We calculated the density of states near the Fermi level and defect formation energy of 9 point defects in crystals that contain ruthenium with PBEsol, using Quantum ESPRESSO 7.5. The table collects the results.

\begin{tabular}{lrrrr}
\hline
crystal & crystal structure & defect & DOS within 0.4 eV of the Fermi level (states/eV per atom) & defect formation energy (eV) \\
\hline
RuB2 & Pmmn & Ru vacancy, cell of 23 atoms & 0.26 & 3.4 \\
Al2NiRu & P4/mmm & Ru vacancy, −3\% biaxial strain in the (001) plane, cell of 31 atoms & 0.46 & 1.8 \\
Al4CuRu & I422 & Ru-on-Cu antisite, cell of 24 atoms & 0.49 & -0.1 \\
LaRu2Si2 & I4/mmm & La vacancy, cell of 24 atoms & 0.51 & 5.1 \\
Ru3WO8 & Pmmm & Ru vacancy (site 1 of 3), cell of 23 atoms & 0.54 & 2.7 \\
RuO2 & P4\_2/mnm & N interstitial, cell of 25 atoms & 0.55 & 3.6 \\
ScRu & R-3m & Ru-on-Sc antisite, +2\% biaxial strain in the (111) plane, cell of 32 atoms & 0.82 & 2.5 \\
Al2CoRu & Heusler & Al vacancy, cell of 31 atoms & 0.86 & 4.4 \\
TaNbRu6 & P4/mmm & Nb-on-Ta antisite, cell of 32 atoms & 1.07 & 0.2 \\
\hline
\end{tabular}

The defect formation energy ranges from -0.1 eV for the Ru-on-Cu antisite in Al4CuRu up to 5.1 eV for the La vacancy in LaRu2Si2. Between the defect formation energy and the density of states near the Fermi level there is no clear pattern here. Defect energies refer to neutral defects, with atoms exchanged against the pure elements.